# Young's modulus, transverse speed of sound and bulk modulus of crystals that contain tin from calculation

We calculated the Young's modulus, transverse speed of sound and bulk modulus of 19 crystals that contain tin with PET-OMat-S in UPET. The results are collected in the table.

```
crystal                Young's modulus (GPa)  transverse speed of sound (km/s)  bulk modulus (GPa)
Zn3Ag3Sn2 (Pmm2)                       27.77                             1.102               59.30
Ge2SnTe2Se (Cm)                        40.16                             1.648               29.33
CaSnPbCl6 (P312)                       28.93                             1.777               28.20
Sn3P4 (P6_3/m)                         36.77                             1.923               35.73
Co5AuSn6 (P-3m1)                       99.49                             2.022               98.54
Cd4SnSe5 (I4/mmm)                      69.67                             2.035               54.89
ScAuSn (half-Heusler)                 103.31                             2.139               86.69
SnS (rock salt)                        63.20                             2.202               53.21
Ge4Sn3Se7 (C2/m)                       70.73                             2.247               43.37
FeOs2Sn (Heusler)                     207.18                             2.263              222.22
Cd3SnS4 (Cmmm)                         74.61                             2.270               63.44
ZrSnS4 (P-4m2)                         58.25                             2.468               37.11
TiMo2SnS8 (C2/m)                       62.27                             2.500               38.98
V3Mn3Sn2 (P-6m2)                      135.18                             2.576              105.46
TiSnS4 (P-4m2)                         62.78                             2.631               40.37
Si10GeSn8C (P1)                        85.38                             2.758               60.72
Si3Sn (Cmcm)                          109.18                             3.534               69.12
SiGe5SnC5 (Pm)                        178.87                             3.614              117.76
VMoSn2O8 (Imm2)                       216.49                             3.710              195.47
```

Crystals with a higher transverse speed of sound mostly have a higher Young's modulus as well. The tendency fails for ZrSnS4 and Co5AuSn6. Although ZrSnS4 has the higher transverse speed of sound, 2.468 km/s against 2.022 km/s, its Young's modulus of 58.25 GPa is lower than the 99.49 GPa of Co5AuSn6.